For 11 point defects in crystals that contain titanium, the maximum shift of a host atom, defect formation energy and density of states near the Fermi level were calculated with LDA, using GPAW, and are collected in the table that follows.

| crystal | crystal structure | defect | max. shift of a host atom (Å) | defect formation energy (eV) | DOS within 0.4 eV of the Fermi level (states/eV per atom) |
|---|---|---|---|---|---|
| TiNbCo4 | F-43m | Co-on-Ti antisite, cell of 24 atoms | 0.17 | 0.97 | 1.4 |
| Y2Ti2SiGe | P4mm | Si vacancy, cell of 23 atoms | 0.03 | 3.48 | 1.1 |
| YTi2Ga4 | I4/mmm | Ga vacancy, cell of 27 atoms | 0.16 | 2.35 | 0.8 |
| HfTi3Si8 | C222 | Ti vacancy (site 1 of 2), cell of 23 atoms | 0.14 | 4.12 | 0.4 |
| TiNbO4 | Cmmm | O vacancy (next to 2 Nb and 1 Ti), cell of 23 atoms | 0.20 | 6.22 | 0.4 |
| TiAlWC | P-3m1 | C interstitial, cell of 33 atoms | 0.20 | 1.20 | 0.4 |
| TiNbAlC | P-3m1 | Al interstitial, cell of 33 atoms | 0.87 | 1.76 | 0.4 |
| TiVSi4 | P2/c | Ti vacancy, cell of 23 atoms | 0.14 | 3.42 | 0.3 |
| Zr3TiC4 | Pm-3m | Ti vacancy, cell of 31 atoms | 0.18 | 8.56 | 0.3 |
| TiTaNbC3 | I4mm | Ta vacancy, cell of 29 atoms | 0.10 | 6.18 | 0.3 |
| TiNbAl6 | C2/m | H interstitial, cell of 25 atoms | 0.08 | 0.04 | 0.3 |

In this table, the maximum shift of a host atom and the density of states near the Fermi level show no clear relation to each other. If we separate the 3 crystals that contain aluminium from the rest, we find a mean maximum shift of a host atom of 0.38 Å for them and of 0.14 Å for the others.

The energies quoted are those of neutral defects, for atoms exchanged with the pure elements.